## Results for crystals of space group P-6m2: density of states near the Fermi level and volume per atom

The table lists density of states near the Fermi level and volume per atom for 16 crystals of space group P-6m2. All values were calculated with r2SCAN in GPAW.

```
crystal    DOS within 0.2 eV of the Fermi level (states/eV per atom)  volume per atom (Å³)
ZrTi2                                                           1.04                  18.9
Ti6GaSb                                                         0.94                  16.9
TiTaCo6                                                         0.84                  11.5
WMoN2                                                           0.52                  10.1
Li2CdGe                                                         0.46                  18.8
TaW2N3                                                          0.44                  10.4
MgCuSe2                                                         0.42                  22.2
Cu2AgSn                                                         0.42                  17.8
NbMoN2                                                          0.40                  10.4
NbMo3N4                                                         0.33                  10.2
Cr2SbTe                                                         0.28                  22.2
LuAuSi                                                          0.20                  19.1
TaNbP2                                                          0.16                  15.9
Zn2PCl                                                          0.12                  20.2
ZnAl2GeO6                                                       0.07                  10.4
Zn2PH                                                           0.03                  16.0
```

Of all crystals listed, ZrTi2 has the highest density of states near the Fermi level (1.04 states/eV per atom) and Zn2PH the lowest (0.03 states/eV per atom). In this table the density of states near the Fermi level and the volume per atom show no clear relation. The mean density of states near the Fermi level is 0.94 states/eV per atom for crystals that contain titanium, of which there are 3. For the rest it is 0.30 states/eV per atom.